This screening covered 7 selenium-doped crystals that contain chlorine. Their change in volume per atom and distance to the site's neighbours were computed with SevenNet-l3i5 in SevenNet and are collected in the table.

| crystal | crystal structure | defect | change in volume (%) | mean distance to neighbours (Å) |
|---|---|---|---|---|
| Cu3TeS3Cl | R3m | Se-doped, +0.8% biaxial strain in the (0001) plane, cell of 32 atoms | -0.3 | 2.395 |
| PbClF | P4/nmm | Se-doped, cell of 24 atoms | 0.1 | 3.373 |
| K2PtCl4 | P4/mmm | Se-doped, cell of 28 atoms | 0.9 | 2.356 |
| CsCl | CsCl type | Se-doped, cell of 32 atoms | 1.1 | 3.723 |
| BaSrCa2N2Cl2 | R3m | Se-doped, cell of 32 atoms | 1.3 | 3.040 |
| PbICl | Pnma | Se-doped, cell of 24 atoms | 1.6 | 2.853 |
| K2NaCl3 | P-3m1 | Se-doped, cell of 24 atoms | 2.4 | 3.236 |

We see no consistent pattern linking change in volume per atom to distance to the site's neighbours among these crystals. Se-doped Cu3TeS3Cl and Se-doped K2NaCl3 mark the lower and upper limits of the change in volume per atom, with -0.3 % and 2.4 % respectively.